## Calculated formation energy, Debye temperature, shear modulus and mean nearest-neighbour distance of crystals that contain indium

Listed below are 17 crystals that contain indium and their formation energy, Debye temperature, shear modulus and mean nearest-neighbour distance, each computed in UPET with PET-OMat-S.

| crystal | structure | formation energy (eV/atom) | elastic Debye temperature (K) | shear modulus (GPa) | mean nearest-neighbour distance (Å) |
|---|---|---|---|---|---|
| ZrInAuPd | P4mm | -0.522 | 175.2 | 21.2 | 2.9040 |
| Zn2InCuS4 | I-42m | -0.654 | 317.0 | 29.9 | 2.3540 |
| In4SbAs2P | R3m | -0.174 | 220.7 | 22.4 | 2.6697 |
| ZrTaInC | P-6m2 | -0.589 | 372.8 | 81.9 | 2.4462 |
| In6PN5 | P3m1 | 0.069 | 334.0 | 42.2 | 2.2164 |
| Sc4GaInN6 | Cm | -1.230 | 511.1 | 61.3 | 2.0908 |
| AlGa2In2P5 | Cm | -0.373 | 368.4 | 39.9 | 2.4152 |
| InAu2PdSb | P3m1 | -0.141 | 117.1 | 10.4 | 2.7866 |
| ScAlIn2N4 | Cm | -0.700 | 468.3 | 60.6 | 2.0214 |
| InBi | zinc blende | 0.031 | 116.1 | 9.4 | 2.9720 |
| In4CuAuSn4 | C2 | -0.064 | 147.6 | 13.1 | 2.8021 |
| In2Cu2SeS3 | C2 | -0.478 | 260.5 | 23.9 | 2.3865 |
| In2NiSn | P4/mmm | 0.026 | 116.2 | 7.2 | 2.8693 |
| Y6ScInN8 | C2/m | -1.536 | 576.7 | 105.8 | 2.3911 |
| Sc6InSnC2 | Fm-3m | -0.765 | 512.5 | 80.5 | 2.4611 |
| In2AuSb3 | Cc | -0.003 | 81.1 | 3.9 | 2.7483 |
| AlIn6Sb5As2 | R3m | -0.141 | 199.5 | 19.6 | 2.7435 |

The lowest formation energy was calculated for Y6ScInN8, -1.536 eV/atom, whereas In6PN5 reaches the highest formation energy in the set, 0.069 eV/atom. When the crystals are compared in pairs, the one with the higher Debye temperature usually has the lower formation energy. Compare In6PN5 and InAu2PdSb: the Debye temperature is higher for In6PN5 (334.0 K against 117.1 K), whereas the formation energy of In6PN5 is higher (0.069 eV/atom against -0.141 eV/atom). This does not follow the tendency. The mean formation energy is -1.058 eV/atom among the 4 crystals that contain scandium and -0.232 eV/atom among those that do not.